### Calculation results for crystals that contain ruthenium, density and mean nearest-neighbour distance

The table lists the density and mean nearest-neighbour distance of 11 crystals that contain ruthenium. All values were calculated with PBE in Quantum ESPRESSO.

```
crystal,structure,density (g/cm³),mean nearest-neighbour distance (Å)
Sr2TiRuO6,P4/mmm,5.690,2.12
CoPtRuSi6,Imm2,6.566,2.36
RbRu2SbO6,P4/mmm,6.772,2.12
Al3Ru2,I4/mmm,6.807,2.56
Zr2FeRuSe2,R3m,7.723,2.54
Al2RhRu,P4/mmm,7.914,2.58
RuMo2,fluorite,9.150,2.58
CoNiRu,P3m1,10.033,2.53
Ru4SiGe,P-6m2,10.108,2.51
CoRu2Mo,P-6m2,10.844,2.61
Ta3Nb4Ru7,P4mm,11.987,2.72
```

The density tends to follow the mean nearest-neighbour distance. It is mostly higher where the mean nearest-neighbour distance is larger. Check Al3Ru2 and Ru4SiGe for yourself. Al3Ru2 has the larger mean nearest-neighbour distance (2.56 Å, against 2.51 Å for Ru4SiGe), yet its density (6.807 g/cm³) is lower than that of Ru4SiGe (10.108 g/cm³).